**Crystals that contain arsenic: density and estimated Vickers hardness**

The values in the table come from PET-OMat-S+D3(BJ) calculations in UPET 0.3.1 and give the density and estimated Vickers hardness of 7 crystals that contain arsenic.

| crystal | density (g/cm³) | estimated Vickers hardness (GPa) |
|---|---|---|
| InAs (Pa-3) | 6.1 | 3.8 |
| In4Sb2AsP (P-42m) | 5.4 | 3.4 |
| Al2AsP (Pm) | 3.1 | 6.4 |
| Ga2AsP (Cm) | 4.7 | 6.7 |
| Al3SbAs2 (C222) | 3.9 | 5.3 |
| AlAs (Pa-3) | 4.1 | 5.8 |
| In2AsP (Pmn2_1) | 5.2 | 4.3 |

Where the density is higher, the estimated Vickers hardness is mostly lower. An exception is Ga2AsP: its density of 4.7 g/cm³ is higher than that of Al3SbAs2 (3.9 g/cm³), while its estimated Vickers hardness of 6.7 GPa is higher than that of Al3SbAs2 (5.3 GPa). Ga2AsP has the highest estimated Vickers hardness in the table, 6.7 GPa, and In4Sb2AsP has the lowest, 3.4 GPa. The 3 crystals that contain indium have a mean estimated Vickers hardness of 3.8 GPa, the others a mean of 6.0 GPa.